Below are PBE values of Poisson's ratio, Debye temperature, minimum optical phonon frequency and volume per atom for 11 crystals that contain nickel, all calculated with VASP 6.6.1.

| crystal | Poisson's ratio | elastic Debye temperature (K) | min. optical phonon at Γ (cm⁻¹) | volume per atom (Å³) |
|---|---|---|---|---|
| MnNi3 (Cu3Au type) | 0.28 | 481.9 | 207.7 | 11.35 |
| NiPd (P4/mmm) | 0.33 | 363.9 | 180.4 | 13.24 |
| Fe5Ni (Cmmm) | 0.32 | 443.1 | 146.8 | 11.63 |
| Ni2CuIr (Pmmm) | 0.32 | 379.9 | 109.8 | 12.17 |
| Ni3Pd (Cmmm) | 0.31 | 422.1 | 106.5 | 12.15 |
| NiCu2Pt (C2/m) | 0.33 | 335.5 | 104.3 | 12.70 |
| NiCuTe2 (P-3m1) | 0.35 | 233.8 | 89.0 | 19.73 |
| Ti3NiPt2Ge3 (I-4m2) | 0.31 | 351.1 | 86.6 | 17.02 |
| NiAg2Pd (Pmmm) | 0.36 | 257.6 | 82.2 | 15.42 |
| NiBiO3 (R3c) | 0.30 | 364.4 | 70.8 | 11.74 |
| NiAg3 (Cmmm) | 0.36 | 250.1 | 43.1 | 16.04 |

Values of Debye temperature range from 233.8 K for NiCuTe2 to 481.9 K for MnNi3. A higher Debye temperature mostly goes with a smaller volume per atom, though not in every case. Compared with NiAg2Pd, Ti3NiPt2Ge3 has a higher Debye temperature (351.1 K versus 257.6 K) and yet a larger volume per atom (17.02 Å³ versus 15.42 Å³).